# Computed mean nearest-neighbour distance and elastic constant C12 of selected crystals that contain carbon

The following mean nearest-neighbour distance and elastic constant C12 of 20 crystals that contain carbon come from calculations I ran in MACE with MACE-MPA-0.

```
crystal        structure  mean nearest-neighbour distance (Å)  C12 (GPa)
TaNbV2C4          P4/mmm                                 2.17     262.44
HfCo3C2           P6/mmm                                 2.12     257.92
CrC            rock salt                                 2.01     246.44
Ta4C               Pm-3m                                 2.33     224.54
Ti2TaNbC4         P4/mmm                                 2.19     215.31
ZrVCN             P4/mmm                                 2.20     213.91
ZrSiC2               R3m                                 1.98     184.21
TiTa2SiC2           I4mm                                 2.24     162.82
Nb6CN2             P-3m1                                 2.18     160.00
NbVBC                R3m                                 2.15     159.18
HfNb2SiC2           P3m1                                 2.31     127.96
NiSnC       half-Heusler                                 2.40     121.57
HfTaVC2              R3m                                 2.17     118.96
ZrSi4Ge2C3          P3m1                                 2.12      99.64
Ta4GeC3            P-43m                                 2.16      78.30
V3Ge2Sn2C3          P3m1                                 2.08      76.61
PtSiSnC             P3m1                                 2.17      72.54
LiC             I4_1/acd                                 1.72      49.32
EuZn2SeC            P3m1                                 2.31      49.00
Na6CS              P-6m2                                 2.73      28.64
```

- The elastic constant C12 ranges from 28.64 GPa for Na6CS to 262.44 GPa for TaNbV2C4.
- There is no evident tendency linking elastic constant C12 and mean nearest-neighbour distance among these entries.
- With elastic constant C12 values of 49.32 GPa and 49.00 GPa, LiC and EuZn2SeC are almost equal in this respect, yet their mean nearest-neighbour distance differs clearly: 1.72 Å against 2.31 Å.
- Among the 3 entries that contain germanium, the elastic constant C12 averages 84.85 GPa. The remaining crystals average 156.16 GPa.